# Crystals of space group Pm-3m that contain oxygen: lattice parameter a and density

This table lists 8 crystals of space group Pm-3m that contain oxygen with their lattice parameter a and density. All values were calculated with HSE06 in the unnamed code.

```
crystal   a (Å)  density (g/cm³)
SrCd3O4  4.8198              7.3
CdHg3O4  4.8151             11.6
Y3GaO    4.6847              5.7
CaCd3O4  4.7242              7.0
Y3InO    4.7661              6.1
Sr3NiO4  4.9725              5.2
BaSr3O4  5.2635              5.3
Y3AlO    4.7130              4.9
```

At the top end of the lattice parameter a range stands BaSr3O4 with 5.2635 Å. The bottom end is Y3GaO with 4.6847 Å. As far as this table goes, density does not follow lattice parameter a in any clear way. Similar lattice parameter a (4.8198 Å for SrCd3O4, 4.8151 Å for CdHg3O4) goes here with a clearly different density (7.3 g/cm³ and 11.6 g/cm³).